**Table of maximum atomic spin moment, substitution energy and density of states near the Fermi level for point defects in crystals that contain vanadium**

This table gives maximum atomic spin moment, substitution energy and density of states near the Fermi level for 11 point defects in crystals that contain vanadium. Calculations done in GPAW at the PBE+D3(BJ) level.

```json
[
  {"crystal": "VWTe2S2", "crystal structure": "P-6m2", "defect": "In-doped, cell of 24 atoms", "max. spin moment of an atom (μB)": 0.00, "substitution energy (eV)": 1.72, "DOS within 0.4 eV of the Fermi level (states/eV per atom)": 0.281},
  {"crystal": "VWS4", "crystal structure": "P-6m2", "defect": "Nb-doped, cell of 24 atoms", "max. spin moment of an atom (μB)": 0.74, "substitution energy (eV)": -0.57, "DOS within 0.4 eV of the Fermi level (states/eV per atom)": 0.398},
  {"crystal": "NbVW2S8", "crystal structure": "Pmm2", "defect": "P-doped, cell of 24 atoms", "max. spin moment of an atom (μB)": 0.80, "substitution energy (eV)": 1.84, "DOS within 0.4 eV of the Fermi level (states/eV per atom)": 0.411},
  {"crystal": "HfVS4", "crystal structure": "P-3m1", "defect": "Nb-doped, cell of 24 atoms", "max. spin moment of an atom (μB)": 1.05, "substitution energy (eV)": 1.45, "DOS within 0.4 eV of the Fermi level (states/eV per atom)": 0.462},
  {"crystal": "VMoSeS3", "crystal structure": "P3m1", "defect": "Sb-doped, cell of 24 atoms", "max. spin moment of an atom (μB)": 0.54, "substitution energy (eV)": 1.76, "DOS within 0.4 eV of the Fermi level (states/eV per atom)": 0.504},
  {"crystal": "VSbSe4", "crystal structure": "P-6m2", "defect": "Ti-doped, cell of 24 atoms", "max. spin moment of an atom (μB)": 1.03, "substitution energy (eV)": -1.10, "DOS within 0.4 eV of the Fermi level (states/eV per atom)": 0.519},
  {"crystal": "VSbS4", "crystal structure": "P-6m2", "defect": "Ge-doped, cell of 24 atoms", "max. spin moment of an atom (μB)": 0.53, "substitution energy (eV)": -0.32, "DOS within 0.4 eV of the Fermi level (states/eV per atom)": 0.538},
  {"crystal": "VMoSe4", "crystal structure": "P-6m2", "defect": "Bi-doped, cell of 24 atoms", "max. spin moment of an atom (μB)": 0.82, "substitution energy (eV)": 4.92, "DOS within 0.4 eV of the Fermi level (states/eV per atom)": 0.542},
  {"crystal": "NbVSe4", "crystal structure": "P-6m2", "defect": "Ge-doped, cell of 24 atoms", "max. spin moment of an atom (μB)": 0.84, "substitution energy (eV)": 3.81, "DOS within 0.4 eV of the Fermi level (states/eV per atom)": 0.574},
  {"crystal": "VSeS", "crystal structure": "P6_3mc", "defect": "As-doped, cell of 24 atoms", "max. spin moment of an atom (μB)": 0.37, "substitution energy (eV)": 1.51, "DOS within 0.4 eV of the Fermi level (states/eV per atom)": 0.650},
  {"crystal": "ScVTe2Se2", "crystal structure": "P-6m2", "defect": "Bi-doped, cell of 24 atoms", "max. spin moment of an atom (μB)": 0.97, "substitution energy (eV)": 1.56, "DOS within 0.4 eV of the Fermi level (states/eV per atom)": 0.720}
]
```

- Density of states near the Fermi level and substitution energy do not follow each other here in any clear way.
- Largest value of substitution energy is for Bi-doped VMoSe4 (4.92 eV). Smallest is for Ti-doped VSbSe4 (-1.10 eV).
- Ge-doped VSbS4 and Bi-doped VMoSe4 have nearly the same density of states near the Fermi level (0.538 states/eV per atom and 0.542 states/eV per atom). Their substitution energies differ clearly: -0.32 eV and 4.92 eV.

The defect energies use the pure elements as the source and sink of atoms. All defects are neutral.